## Crystals of space group Pm that contain arsenic: volume per atom and estimated Vickers hardness

This table holds calculated values of volume per atom and estimated Vickers hardness for 10 crystals of space group Pm that contain arsenic. The calculations used PET-OMat-S and were run in UPET.

```
crystal        volume per atom (Å³)  estimated Vickers hardness (GPa)
AlGa2As2N                     18.74                                 7
Al2Ga4As5N                    21.03                                 6
Al5Ga2InAs6P2                 23.53                                 6
Al4Ga2Sb3AsP2                 25.75                                 5
AlGa4In3As8                   25.87                                 5
GaIn3As2N2                    20.72                                 5
Al6Sb4AsP                     27.32                                 5
Al2GaInSbAs3                  26.63                                 5
In6SbAsP4                     28.50                                 4
Al3In5Sb6As2                  32.16                                 3
```

The table shows a tendency for the volume per atom to drop as the estimated Vickers hardness rises. Compare Al5Ga2InAs6P2 and GaIn3As2N2: the estimated Vickers hardness is 6 GPa for Al5Ga2InAs6P2 and 5 GPa for GaIn3As2N2, while the volume per atom is 23.53 Å³ and 20.72 Å³. Against the tendency, the volume per atom of Al5Ga2InAs6P2 is larger.